## Films that contain nickel: work function and density of states near the Fermi level

The table below lists the work function and density of states near the Fermi level of 8 films that contain nickel, all calculated with PBEsol in VASP. Before these calculations, all structures were relaxed with PBE.

| crystal | crystal structure | film | work function (eV) | DOS within 0.2 eV of the Fermi level (states/eV per atom) |
|---|---|---|---|---|
| HfGaNi2As(100) | I4mm | 7.6 Å | 4.0 | 0.7 |
| In3NiAg(11-20) | P3m1 | 4.6 Å | 4.2 | 0.6 |
| TiNiCu(110) | I4mm | 4.4 Å | 4.4 | 0.9 |
| NbNi3(100) | I4/mmm | 5.5 Å | 4.5 | 1.2 |
| VNiPt(010) | Imm2 | 9.1 Å | 4.7 | 1.3 |
| Fe3CoNiPd(010) | Amm2 | 3.7 Å | 4.7 | 1.1 |
| AlNi(110) | CsCl type | 16.4 Å | 4.8 | 0.5 |
| CdNiSe2(11-20) | R3m | 6.1 Å | 5.1 | 0.8 |

For these crystals, the density of states near the Fermi level and the work function appear to vary independently of each other. The work function ranges from 4.0 eV for HfGaNi2As(100) up to 5.1 eV for CdNiSe2(11-20).